## Crystals of space group P-6m2: longitudinal speed of sound and Poisson's ratio

The table below lists the longitudinal speed of sound and Poisson's ratio of 11 crystals of space group P-6m2, all calculated with PET-MAD-S 1.6 in UPET.

| crystal | longitudinal speed of sound (km/s) | Poisson's ratio |
|---|---|---|
| W2MoN3 | 5.9 | 0.332 |
| Sc5GaN6 | 7.9 | 0.308 |
| TaNbC2 | 6.4 | 0.306 |
| Na6BiP | 3.5 | 0.295 |
| RhRu3 | 6.0 | 0.278 |
| HfNbC2 | 6.2 | 0.264 |
| TiAl2Cu | 6.2 | 0.260 |
| ZrTi7S8 | 7.0 | 0.233 |
| Ta4NbP5 | 5.5 | 0.224 |
| TiW2CN2 | 6.6 | 0.210 |
| Zr3HfNb4N8 | 7.4 | 0.208 |

- For these crystals, the Poisson's ratio and the longitudinal speed of sound appear to vary independently of each other.
- Looking down the Poisson's ratio column, the largest value belongs to W2MoN3 (0.332) and the smallest to Zr3HfNb4N8 (0.208).
- On average, the Poisson's ratio is 0.234 for the 3 crystals that contain titanium and 0.277 for the rest.